## Sheets that contain magnesium: ionisation energy, band gap, energy above the bulk and electron affinity

Consider 7 sheets that contain magnesium. For each of them, ionisation energy, band gap, energy above the bulk and electron affinity were calculated with PBE+D3(BJ), using VASP, and the results are collected in the table.

```
crystal           form  ionisation energy (eV)  band gap (eV)  energy above the bulk (J/m²)  electron affinity (eV)
MgZnH4O4      3 layers                   3.765          2.536                           0.6                    1.23
MgAl2S4   single layer                   5.319          2.145                           0.3                    3.17
MgSbSe3       2 layers                   5.913          0.975                           0.4                    4.94
Mg4I5Br3      2 layers                   6.378          3.683                           0.2                    2.69
MgGeBr6   single layer                   7.073          1.582                           0.2                    5.49
MgBr2         3 layers                   7.313          4.625                           0.2                    2.69
MgZnCl4       4 layers                   7.854          4.436                           0.2                    3.42
```

If the rows are compared pairwise, the one with the higher energy above the bulk usually has the lower ionisation energy. MgSbSe3 runs against this trend. Its energy above the bulk is higher than that of MgAl2S4 (0.4 J/m² against 0.3 J/m²), yet its ionisation energy is higher (5.913 eV against 5.319 eV). If only the 3 crystals that contain bromine are taken, the mean ionisation energy is 6.921 eV. Without them it is 5.713 eV. Reading down the column, MgZnCl4 has the highest ionisation energy, 7.854 eV, and MgZnH4O4 the lowest, 3.765 eV.